Calculations with PBEsol in the unnamed plane-wave code yield the shear modulus, maximum zone-centre phonon frequency without LO shift, elastic constant C13 and density of the 17 crystals of space group R32 in the table.

| crystal | shear modulus (GPa) | max. phonon at Γ, no LO shift (cm⁻¹) | C13 (GPa) | density (g/cm³) |
|---|---|---|---|---|
| W3P2C | 152 | 495.1 | 216.0 | 13.349 |
| Nb3W5 | 77 | 275.1 | 229.0 | 14.987 |
| Nb3Al2W3 | 99 | 323.0 | 164.4 | 11.439 |
| VMo2N3 | 229 | 609.8 | 201.8 | 8.387 |
| YAlO3 | 78 | 694.7 | 122.3 | 4.811 |
| VW2N3 | 236 | 612.9 | 225.2 | 13.401 |
| Ti3Al2W3 | 69 | 338.1 | 139.5 | 10.052 |
| ScInO3 | 70 | 610.7 | 120.5 | 5.674 |
| YTlO3 | 41 | 546.8 | 100.1 | 7.841 |
| GaInSe3 | 18 | 214.2 | 43.7 | 6.000 |
| Al5Mo | 91 | 405.0 | 74.1 | 4.214 |
| YGaO3 | 64 | 630.0 | 122.6 | 5.730 |
| Pd3Se2 | 35 | 223.2 | 66.7 | 8.646 |
| CrBiO3 | 41 | 597.1 | 129.2 | 8.117 |
| YInO3 | 60 | 578.5 | 110.6 | 6.150 |
| InPd5 | 53 | 211.4 | 127.6 | 11.722 |
| IrRu5 | 214 | 261.9 | 197.9 | 14.372 |

On the whole, the elastic constant C13 rises with the density, though not in every case. A counterexample is Pd3Se2, whose density of 8.646 g/cm³ is higher than the 5.730 g/cm³ of YGaO3, while its elastic constant C13, 66.7 GPa, is lower than the 122.6 GPa found for YGaO3.

Averaged over the 5 crystals that contain tungsten, the elastic constant C13 is 194.8 GPa, against 118.1 GPa for the rest. The elastic constant C13 ranges from 43.7 GPa for GaInSe3 to 229.0 GPa for Nb3W5.